This table covers 6 titanium-doped crystals that contain carbon. Their change in volume per atom, density of states near the Fermi level and distance to the site's neighbours were calculated with HSE06 using the unnamed plane-wave code.

```
crystal,crystal structure,defect,change in volume (%),DOS within 0.4 eV of the Fermi level (states/eV per atom),mean distance to neighbours (Å)
Zr5Ga2C3,R-3m,"Ti-doped, cell of 30 atoms",-1.3,0.25,2.3161
Zr5C3N2,R-3m,"Ti-doped, cell of 30 atoms",-1.3,0.19,2.2507
TaC,rock salt,"Ti-doped, cell of 54 atoms",-0.3,0.23,2.2159
Nb2GaC,P6_3/mmc,"Ti-doped, cell of 32 atoms",-0.5,0.32,2.1143
W2C,P-31m,"Ti-doped, cell of 27 atoms",-0.1,0.41,2.0997
Sc2C,CdI2 type,"Ti-doped, cell of 27 atoms",-1.8,0.59,2.0718
```

Sorting the table by change in volume per atom does not bring the densities of states near the Fermi level into any clear order. Ti-doped W2C shows the largest change in volume per atom in the table (-0.1 %), while Ti-doped Sc2C shows the smallest (-1.8 %).